Using VASP 6.6.1 and r2SCAN+D3(BJ), we calculated the mean nearest-neighbour distance, ionisation energy, layer spacing and effective electron mass for 7 sheets that contain tin, and the table shows the results.

| crystal | form | mean nearest-neighbour distance (Å) | ionisation energy (eV) | layer spacing (Å) | electron mass (mₑ) |
|---|---|---|---|---|---|
| PtSnSe2S2 | 3 layers | 2.466 | 6.03 | 5.7862 | 0.566 |
| PtSnS4 | 2 layers | 2.422 | 6.32 | 5.6941 | 0.498 |
| SnS2 | 3 layers | 2.567 | 7.07 | 5.9602 | 0.378 |
| Sn2SeS3 | 2 layers | 2.592 | 6.46 | 5.9658 | 0.364 |
| SnSeS | 2 layers | 2.624 | 6.40 | 6.1129 | 0.347 |
| GeSn2Se6 | 2 layers | 2.630 | 6.12 | 6.2043 | 0.316 |
| SnSe2 | 2 layers | 2.712 | 6.30 | 6.2333 | 0.314 |

The order by mean nearest-neighbour distance and the order by layer spacing agree from top to bottom.